Films with (11-20) faces: calculated surface energy, electron affinity and minimum direct gap

Below are 7 films with (11-20) faces. Their surface energy, electron affinity and minimum direct gap come from PBE calculations carried out in GPAW with local orbitals.

| crystal | crystal structure | film | surface energy (J/m²) | electron affinity (eV) | minimum direct gap (eV) |
|---|---|---|---|---|---|
| GeSnSe2(11-20) | R3m | 8.2 Å | 0.27 | 3.8 | 0.995 |
| GaInSb2(11-20) | P3m1 | 9.1 Å | 0.33 | 3.6 | 1.052 |
| CdHgSeS(11-20) | R3m | 8.6 Å | 0.27 | 4.6 | 1.069 |
| CuCl(11-20) | wurtzite | 7.6 Å | 0.07 | 3.0 | 1.305 |
| GaAs(11-20) | wurtzite | 6.1 Å | 0.55 | 4.3 | 1.383 |
| AlBAs2(11-20) | R3m | 3.7 Å | 0.45 | 3.8 | 1.517 |
| Al2AsP(11-20) | P3m1 | 4.0 Å | 0.64 | 3.5 | 2.294 |

Crystals with a larger minimum direct gap mostly have a higher surface energy as well. CuCl(11-20) and GaInSb2(11-20) go against this tendency: CuCl(11-20) has the larger minimum direct gap (1.305 eV against 1.052 eV), yet its surface energy, 0.07 J/m², is lower than that of GaInSb2(11-20), 0.33 J/m². Averaged over the 3 crystals that contain arsenic, the surface energy is 0.55 J/m². For the remaining crystals the mean is 0.24 J/m².